For 10 crystals that contain tellurium, we calculated the effective electron mass and band gap with LDA, using VASP, and collect the results in the following table. Before these calculations, the structures were relaxed with a different method, PBEsol. The mean atomic mass in the table is not a result of the calculations. It follows directly from the chemical formula.

| crystal | structure | electron mass (mₑ) | mean atomic mass (u) | band gap (eV) |
|---|---|---|---|---|
| Cd5Te4Se | I-4 | 0.04 | 115 | 0.5 |
| ZnCd3Te4 | P3m1 | 0.06 | 114 | 0.6 |
| Zn5CdTe5Se | P3m1 | 0.07 | 96 | 0.3 |
| Zn4Te3Se | P-43m | 0.08 | 90 | 0.9 |
| AlGaHgTe4 | I-4 | 0.11 | 115 | 1.0 |
| ZnBe3Cd2Te3Se3 | P31m | 0.14 | 78 | 1.2 |
| Zn3TeO6 | R3 | 0.22 | 42 | 1.2 |
| KNaLi2Te2 | Pmma | 0.23 | 55 | 1.9 |
| KLiTe | P4/nmm | 0.23 | 58 | 2.4 |
| MoTe2O9 | Cmmm | 0.37 | 41 | 0.5 |

In most cases, a higher mean atomic mass goes together with a smaller effective electron mass. AlGaHgTe4 is an exception to this trend: its mean atomic mass is higher than that of Zn5CdTe5Se (115 u against 96 u), yet its effective electron mass is larger (0.11 mₑ against 0.07 mₑ). For the 4 crystals that contain cadmium, the mean effective electron mass comes to 0.08 mₑ. The other crystals give a mean of 0.21 mₑ. It is common for LDA to give band gaps that are smaller than the measured ones. It should be kept in mind that such calculations cannot tell whether every one of these crystals can actually be made. Some are known only on paper.